# Table of mean nearest-neighbour distance and surface energy: films with (111) faces

Listed here are the mean nearest-neighbour distance and surface energy of 13 films with (111) faces, as obtained from PET-OMat-S calculations run in UPET.

| crystal | crystal structure | film | mean nearest-neighbour distance (Å) | surface energy (J/m²) |
|---|---|---|---|---|
| GaNi3(111) | Cu3Au type | 4.1 Å | 2.4607 | 1.6 |
| PdSb2(111) | Pa-3 | 3.7 Å | 2.8222 | 0.4 |
| Nb3Sn(111) | Cu3Au type | 4.8 Å | 2.7911 | 1.5 |
| Co(111) | fcc | 6.1 Å | 2.4601 | 2.1 |
| Ag(111) | fcc | 7.2 Å | 2.9249 | 0.7 |
| In2Au(111) | antifluorite | 15.1 Å | 2.8752 | 0.5 |
| Ti(111) | fcc | 14.2 Å | 2.8414 | 1.6 |
| La3Sn(111) | Cu3Au type | 5.8 Å | 3.3359 | 0.6 |
| TiCo3(111) | Cu3Au type | 10.2 Å | 2.4948 | 2.2 |
| MnPt3(111) | Cu3Au type | 6.7 Å | 2.7357 | 1.6 |
| Cr(111) | bcc | 9.9 Å | 2.3405 | 3.6 |
| TiPt3(111) | Cu3Au type | 13.5 Å | 2.6950 | 1.6 |
| Ag3Pd(111) | Cu3Au type | 7.1 Å | 2.8536 | 0.9 |

- As a rule, the surface energy is lower where the mean nearest-neighbour distance is larger, though the rule is not strict.
- The tendency does not hold for Ag(111) and PdSb2(111). With 2.9249 Å against 2.8222 Å, Ag(111) has the larger mean nearest-neighbour distance, but with 0.7 J/m² against 0.4 J/m², its surface energy is higher.
- Of the crystals in the table, Cr(111) has the highest surface energy (3.6 J/m²) and PdSb2(111) the lowest (0.4 J/m²).